Calculations with PBE+D3(BJ) in Quantum ESPRESSO 7.5 supplied the minimum optical phonon frequency and band gap shown here for 9 crystals of space group P3m1. The mean atomic mass needs no calculation beyond the formula itself.

```
crystal  min. optical phonon at Γ (cm⁻¹)  band gap (eV)  mean atomic mass (u)
ZnCdNCl                             58.6           0.00                    57
Zn2BiBr                             15.8           0.00                   105
ZnPbNCl                             42.8           1.41                    81
Al2PN                              143.1           0.00                    25
Zn2PCl                              41.8           0.00                    49
SiSeS                              178.1           0.59                    46
Cd2AsBr                             26.5           0.00                    95
AlGaSeS                             22.5           1.22                    52
Cd2AsI                              26.5           0.00                   107
```

At 178.1 cm⁻¹, the minimum optical phonon frequency of SiSeS is the highest listed. Zn2BiBr sits at the other end with 15.8 cm⁻¹. Across the table, mean atomic mass mostly falls as minimum optical phonon frequency increases, so a higher minimum optical phonon frequency tends to mean a lower mean atomic mass.

For ZnCdNCl (minimum optical phonon frequency 58.6 cm⁻¹, mean atomic mass 57 u) and Zn2PCl (minimum optical phonon frequency 41.8 cm⁻¹, mean atomic mass 49 u), the tendency fails: the higher minimum optical phonon frequency belongs to ZnCdNCl, yet its mean atomic mass is higher. ZnPbNCl is another exception: its minimum optical phonon frequency is higher than that of AlGaSeS (42.8 cm⁻¹ vs. 22.5 cm⁻¹), yet its mean atomic mass is higher (81 u vs. 52 u).